The table below lists the electron affinity and band gap of 8 films with (100) faces that contain oxygen, as calculated with PBE in CP2K.

```
crystal	crystal structure	film	electron affinity (eV)	band gap (eV)
AlGaTeO6(100)	P-42_1m	6.9 Å	6.96	1.03
Sr3Ca3Ti6S4O14(100)	–	8 Å, S at the surface	5.82	1.32
Zr3S2O4(100)	–	8 Å, S at the surface	5.16	1.37
NbNO(100)	I4_1md	7.8 Å	5.01	1.48
BaSn2PbO6(100)	I-42m	5.8 Å	2.96	1.92
LaNbSi2O8(100)	I-4m2	10.4 Å	4.69	2.30
TiO2(100)	Pbcn	9.2 Å	5.42	2.32
LaTi2TaO8(100)	I-4m2	3.5 Å	3.98	2.88
```

- The band gaps range from 1.03 eV for AlGaTeO6(100) to 2.88 eV for LaTi2TaO8(100).
- An inverse relation between electron affinity and band gap is observed: a larger electron affinity mostly goes with a smaller band gap.
- This does not hold for TiO2(100) compared with NbNO(100). With a larger electron affinity, 5.42 eV versus 5.01 eV, TiO2(100) nonetheless has a larger band gap, 2.32 eV versus 1.48 eV.
- Separating the 3 crystals that contain titanium from the others gives mean band gaps of 2.17 eV and 1.62 eV, respectively.